**Calculated maximum atomic spin moment and maximum gap near the Fermi level for point defects in crystals that contain arsenic**

The rows hold 14 point defects in crystals that contain arsenic. Their maximum atomic spin moment and maximum gap near the Fermi level are calculated values, obtained with PBE in CP2K.

| crystal | crystal structure | defect | max. spin moment of an atom (μB) | max. gap near the Fermi level (eV) |
|---|---|---|---|---|
| NaScAg2As2 | P-62m | Zr-doped, cell of 36 atoms | 0.5 | 0.20 |
| MnAs2O6 | P-31m | As vacancy, cell of 26 atoms | 3.2 | 0.22 |
| B3SbAs2 | Cm | S-doped, cell of 36 atoms | 0.9 | 0.24 |
| NaMnAs | P4/nmm | Zn-doped, cell of 24 atoms | 4.1 | 0.41 |
| Al5As4P | R3m | As interstitial, cell of 31 atoms | 0.6 | 0.42 |
| Al5As3P2 | R3m | Al-on-P antisite (site 2 of 2), cell of 70 atoms | 0.7 | 0.58 |
| Al2InAs2P | Imm2 | Al-on-As antisite (next to 4 Al), cell of 30 atoms | 0.7 | 0.64 |
| Al3As2P | Cm | P interstitial, cell of 37 atoms | 0.3 | 0.65 |
| Al2In3AsP4 | Cm | Ti-doped, cell of 30 atoms | 1.0 | 0.70 |
| Al5GaAs6 | P3m1 | Ga vacancy, cell of 47 atoms | 0.5 | 0.91 |
| Al2AsP | P-4m2 | P vacancy, cell of 31 atoms | 0.2 | 0.94 |
| Y4AsClO4 | P2/m | Y vacancy (site 2 of 2), cell of 29 atoms | 0.4 | 0.95 |
| Ca2AsCl | P3m1 | Cu-doped, +1.5% biaxial strain in the (0001) plane, cell of 36 atoms | 0.2 | 1.56 |
| Li2BiAsO6 | R3 | Bi interstitial, cell of 41 atoms | 0.2 | 1.69 |

Where the maximum gap near the Fermi level is larger, the maximum atomic spin moment is mostly smaller. One exception is Ti-doped Al2In3AsP4. Its maximum gap near the Fermi level is larger than that of Zr-doped NaScAg2As2, 0.70 eV against 0.20 eV. Yet its maximum atomic spin moment is larger, 1.0 μB against 0.5 μB.